### Calculated change in volume per atom, substitution energy and distance to the site's neighbours of point defects in crystals that contain strontium

The following table gives change in volume per atom, substitution energy and distance to the site's neighbours for 15 point defects in crystals that contain strontium. Each value is a calculated one. The method is PBEsol, and the program is the unnamed code.

| crystal | crystal structure | defect | change in volume (%) | substitution energy (eV) | mean distance to neighbours (Å) |
|---|---|---|---|---|---|
| SrRuO3 | Imma | N-doped, cell of 30 atoms | 0.017 | 2.151 | 1.7866 |
| Sr3V2O8 | R-3m | Nb-doped, cell of 26 atoms | 2.922 | 0.166 | 1.8322 |
| SrTiO3 | I4/mcm | Ru-doped, cell of 40 atoms | 0.097 | 6.779 | 1.9595 |
| SrHfO3 | Pnma | Ta-doped, cell of 40 atoms | -0.545 | 2.793 | 2.0198 |
| Sr2Ti3O8 | C2/m | Sc-doped, cell of 26 atoms | 2.035 | 1.713 | 2.0986 |
| Sr2Cu3O5 | Cmmm | Ag-doped, cell of 40 atoms | 1.315 | 1.031 | 2.1133 |
| Sr4SnO6 | R-3c | In-doped, cell of 44 atoms | 0.177 | 2.493 | 2.1825 |
| SrCu2S2 | I4/mmm | P-doped, cell of 25 atoms | 0.537 | 1.366 | 2.2978 |
| SrYCuSe3 | Cmcm | Zn-doped, cell of 36 atoms | 0.555 | 0.564 | 2.4445 |
| Sr6TaO8 | Fm-3m | Ca-doped, cell of 30 atoms | -1.496 | -0.184 | 2.4567 |
| SrBi2O6 | P-31m | S-doped, cell of 27 atoms | 3.123 | 1.973 | 2.5275 |
| SrNi2Ge | P6_3/mmc | Ag-doped, cell of 32 atoms | 1.452 | 0.699 | 2.5895 |
| SrS | rock salt | Se-doped, cell of 54 atoms | 0.441 | 0.327 | 3.0375 |
| SrCaZr2Al8 | R3m | Ti-doped, cell of 48 atoms | -0.487 | 0.836 | 3.1627 |
| SrTe | rock salt | Ba-doped, cell of 32 atoms | 1.019 | -0.011 | 3.3781 |

The substitution energy and the change in volume per atom show no clear relation in this table. The change in volume per atom is largest for S-doped SrBi2O6, at 3.123 %. It is smallest for Ca-doped Sr6TaO8, at -1.496 %. Defects here are neutral. Their energies refer to the pure elements as the source and sink of atoms.